This table covers 7 crystals of three elements. Their elastic constant C12 and formation energy were calculated with PET-OMAD-S using UPET.

| crystal | C12 (GPa) | formation energy (eV/atom) |
|---|---|---|
| Ti3SiC2 (P6_3/mmc) | 101.0 | −0.93 |
| Si5PbN8 (F-43m) | 207.1 | −0.70 |
| GaIn3As4 (P-43m) | 43.9 | −0.21 |
| Ga2InSb3 (P3m1) | 28.7 | −0.09 |
| In2AgSn2 (I4/mmm) | 42.6 | 0.00 |
| Si4SnC5 (R3m) | 103.6 | 0.05 |
| RuWMo2 (Heusler) | 245.3 | 0.17 |

Across these crystals, elastic constants C12 and formation energies vary without evident connection. Between Ti3SiC2, at −0.93 eV/atom, and RuWMo2, at 0.17 eV/atom, lie all other formation energies of the table. Split by whether they contain silicon, the crystals give mean formation energies of −0.53 eV/atom for the 3 that do and −0.03 eV/atom for the others.